Calculated band gap and electron affinity for films with (100) faces

Listed here are 6 films with (100) faces together with their band gap and electron affinity, each obtained from an rVV10 calculation in VASP 6.6.1. Structural relaxation was done separately, with r2SCAN, prior to the calculations reported here.

```
crystal         crystal structure             film  band gap (eV)  electron affinity (eV)
YSc4N5(100)                  C2/m           18.6 Å          0.346                    3.73
Ba2SnPbO6(100)               I4/m            5.9 Å          1.031                    4.31
Ag3PSe4(100)               Pmn2_1            7.8 Å          1.303                    4.24
Zn3TeSeS(100)                Imm2            8.1 Å          1.378                    3.97
Si3Sn(100)                 Pmn2_1  6.0 Å, H-capped          1.451                    3.47
SrBrF(100)                 P4/nmm            6.3 Å          3.418                    2.05
```

There is a broad tendency for the electron affinity to move opposite to the band gap, so that a larger band gap mostly comes with a smaller electron affinity. Not every pair follows it, however. For Ag3PSe4(100) the band gap is 1.303 eV and for YSc4N5(100) it is 0.346 eV, so Ag3PSe4(100) has the larger band gap, but its electron affinity of 4.24 eV is larger than the 3.73 eV found for YSc4N5(100). The electron affinity ranges from 2.05 eV for SrBrF(100) to 4.31 eV for Ba2SnPbO6(100).